The table below lists the band gaps I have calculated so far for 9 crystals that contain oxygen, using PBE in GPAW 26.7.0. I did not relax the structures in this step. They come from an earlier relaxation with r2SCAN. The mean atomic mass in the table is not a calculated result. It follows directly from the formula of each crystal.

| crystal | structure | mean atomic mass (u) | band gap (eV) |
|---|---|---|---|
| MgTiO3 | P4mm | 24.03 | 3.0 |
| Al3InP2O10 | P1 | 26.11 | 3.7 |
| Sc2SiGeO7 | Cm | 27.51 | 4.4 |
| AlInPO5 | P1 | 31.60 | 3.1 |
| NbCuO3 | R-3 | 40.89 | 1.2 |
| BaSr2Nb3O9 | P4/mmm | 49.02 | 0.0 |
| HfTiNbWO8 | Pm | 52.59 | 0.0 |
| Ga6O | R-3m | 62.05 | 0.0 |
| HfWO5 | Pmc2_1 | 63.19 | 0.8 |

Among the crystals that contain niobium, 3 in all, the band gap averages 0.4 eV, against 2.5 eV for the others. As far as I can see, the band gap tends to run against the mean atomic mass: where the mean atomic mass is higher, the band gap is usually smaller. The trend does not hold for Sc2SiGeO7 and MgTiO3. Although the mean atomic mass of Sc2SiGeO7 is higher (27.51 u compared with 24.03 u), its band gap of 4.4 eV is larger than the 3.0 eV of MgTiO3. I expect these band gaps to be on the low side, since PBE usually gives band gaps smaller than measured.